### Calculated work function, surface energy and density of states near the Fermi level for films that contain barium

The table lists the work function, surface energy and density of states near the Fermi level of 8 films that contain barium, all calculated with PBE in GPAW 26.7.0.

```
crystal          crystal structure    film  work function (eV)  surface energy (J/m²)  DOS within 0.2 eV of the Fermi level (states/eV per atom)
BaZn2Ga2(100)               P4/nmm   4.5 Å               3.095                   0.69                                                      0.604
BaZn2(001)                    Imma  10.2 Å               2.732                   0.56                                                      0.908
K2Ba3Sr3(11-20)                R3m  10.6 Å               2.447                   0.25                                                      1.406
BaPtGe(001)                  P2_13  13.7 Å               2.962                   0.84                                                      0.444
Ba2InBi(110)                  Amm2   5.4 Å               2.845                   0.39                                                      0.735
BaCuSbF(100)                P4/nmm   4.5 Å               3.817                   0.37                                                      0.351
BaCuRuAs2(100)               I-4m2   6.2 Å               3.199                   0.69                                                      0.427
BaHfO2(11-20)                  R3m   3.7 Å               2.078                   0.13                                                      0.673
```

The work function spans from BaHfO2(11-20), at 2.078 eV, to BaCuSbF(100), at 3.817 eV. Work function and density of states near the Fermi level roughly move against each other: where the work function is larger, the density of states near the Fermi level is mostly lower. BaZn2(001) breaks this: its work function is larger than that of BaHfO2(11-20), 2.732 eV against 2.078 eV, yet its density of states near the Fermi level is higher, 0.908 states/eV per atom against 0.673 states/eV per atom.